For 11 point defects in crystals that contain sulfur, the change in volume per atom and distance to the site's neighbours were calculated with rev-vdW-DF2 in VASP 6.6.1 and collected in the table below.

| crystal | crystal structure | defect | change in volume (%) | mean distance to neighbours (Å) |
|---|---|---|---|---|
| Ge4Te3S | Pm | 12.5% In, +4.5% biaxial strain in the (010) plane | 0.0 | 2.73 |
| Sn2H2S | C2/m | P-doped, cell of 30 atoms | −2.9 | 3.10 |
| HgS | P3_221 | Te-doped, cell of 24 atoms | 3.0 | 2.68 |
| Ge4Se3S | Pm | 12.5% Ga | −1.2 | 2.54 |
| TaWS4 | P-3m1 | 12.5% As | 0.3 | 2.80 |
| GeSnSeS | Pmn2_1 | 25% Sb | 5.2 | 2.94 |
| PtSeS | P3m1 | 8.33% P | −1.0 | 2.41 |
| Ge4TeSe2S | Pm | 12.5% Ga | −1.7 | 2.83 |
| GeSnS2 | Pmn2_1 | 12.5% Bi | −0.6 | 2.72 |
| GeS | Pnma | 12.5% Li | −6.4 | 2.65 |
| Ge2SeS | Pmn2_1 | 12.5% Li | −4.7 | 2.68 |

P-doped Sn2H2S showed the largest distance to the site's neighbours in the table (3.10 Å), while the smallest distance to the site's neighbours, 2.41 Å, was found for PtSeS with 8.33% P. No clear relation between the distance to the site's neighbours and the change in volume per atom appeared in this table. The 3 crystals that contain tin had a mean distance to the site's neighbours of 2.92 Å, the others a mean of 2.67 Å.